# Linear thermal expansion coefficient at 300 K and minimum optical phonon frequency for a set of crystals that contain titanium

The table below lists the linear thermal expansion coefficient at 300 K and minimum optical phonon frequency of 10 crystals that contain titanium, all calculated with PET-OMAD-S in UPET 0.3.1.

\begin{tabular}{lrrr}
\hline
crystal & structure & linear thermal expansion at 300 K (×10⁻⁶/K) & min. optical phonon at Γ (cm⁻¹) \\
\hline
TiBeSi & P6\_3/mmc & 7.84 & 245.80 \\
TiRh3 & Cu3Au type & 8.46 & 168.69 \\
Ti2O3 & R-3c & 6.46 & 185.95 \\
TiAl & P-3m1 & -0.33 & 106.27 \\
TiTaW2 & Pmmm & 7.02 & 114.27 \\
MgTiSe3 & R-3 & 14.26 & 68.45 \\
TiGa & P4/mmm & 11.25 & 192.91 \\
TiTaMo2 & Heusler & 7.53 & 155.98 \\
Ti3Pt & Pm-3n & 9.27 & 121.83 \\
TiAlCuIr & F-43m & 11.79 & 107.07 \\
\hline
\end{tabular}

Knowing the linear thermal expansion coefficient at 300 K of a crystal in this table does not say much about its minimum optical phonon frequency. Looking at the minimum optical phonon frequency, the two ends of the range are TiBeSi at 245.80 cm⁻¹ and MgTiSe3 at 68.45 cm⁻¹.